### Films with (100) faces, electron affinity, ionisation energy and minimum direct gap

This entry lists 13 films with (100) faces together with their electron affinity, ionisation energy and minimum direct gap, which I obtained from PW91 calculations in SIESTA. I used structures relaxed with PBEsol as input for these calculations.

| crystal | crystal structure | film | electron affinity (eV) | ionisation energy (eV) | minimum direct gap (eV) |
|---|---|---|---|---|---|
| VZn2BAs4(100) | I-4 | 5.3 Å | 4.5 | 4.8 | 0.4 |
| In2O3(100) | C2/m | 17.4 Å | 5.6 | 6.4 | 0.8 |
| AlIn2N3(100) | Cmc2_1 | 10.2 Å | 4.1 | 5.1 | 1.0 |
| Si3GeSn2(100) | I-4m2 | 6.2 Å, H-capped | 3.5 | 4.6 | 1.1 |
| Al2GaAs3(100) | Imm2 | 8.0 Å | 4.0 | 5.2 | 1.4 |
| MgGeN2(100) | Pna2_1 | 13.8 Å | 3.2 | 4.6 | 1.5 |
| SiGe(100) | I-4m2 | 3.9 Å, H-capped | 2.9 | 5.0 | 2.1 |
| Ga2O3(100) | C2/m | 11.9 Å | 4.9 | 7.1 | 2.2 |
| Li3PS4(100) | I-42m | 13.9 Å | 3.3 | 5.5 | 2.2 |
| MgZnO2(100) | Pmn2_1 | 6.5 Å | 3.3 | 5.7 | 2.4 |
| ZrO2(100) | P4_2/nmc | 9.0 Å | 2.0 | 5.0 | 3.1 |
| Mg4CdS5(100) | I-4m2 | 4.0 Å | 2.9 | 6.2 | 3.2 |
| SrZrO3(100) | Pnma | 5.8 Å | 1.0 | 4.7 | 3.7 |

The minimum direct gap ranges from 0.4 eV for VZn2BAs4(100) to 3.7 eV for SrZrO3(100). As a rule, a larger minimum direct gap goes with a smaller electron affinity in this table. Compare Ga2O3(100) with Si3GeSn2(100): the first has the larger minimum direct gap (2.2 eV against 1.1 eV) and still the larger electron affinity (4.9 eV against 3.5 eV).